## Calculated Fermi velocity and volume per atom of crystals of two elements

This table contains 7 crystals of two elements together with their Fermi velocity and volume per atom, each calculated with HSEsol+SOC as implemented in the unnamed plane-wave code.

```
crystal  structure  mean Fermi velocity (×10⁵ m/s)  volume per atom (Å³)
TiB           Cmcm                            5.67                 10.27
NbB           Cmcm                            6.69                 11.11
HfB           Cmcm                            6.53                 12.68
GaP      rock salt                            8.89                 16.32
GaAs     rock salt                           10.30                 18.36
GaSb     rock salt                           13.07                 22.94
AsTe2    CdI2 type                            9.64                 26.73
```

Of the crystals in the table, GaSb has the highest Fermi velocity (13.07 ×10⁵ m/s) and TiB the lowest Fermi velocity (5.67 ×10⁵ m/s). A higher Fermi velocity is mostly accompanied by a larger volume per atom in this table. NbB and HfB do not follow this trend. NbB has the higher Fermi velocity (6.69 ×10⁵ m/s against 6.53 ×10⁵ m/s), but its volume per atom is smaller (11.11 Å³ against 12.68 Å³).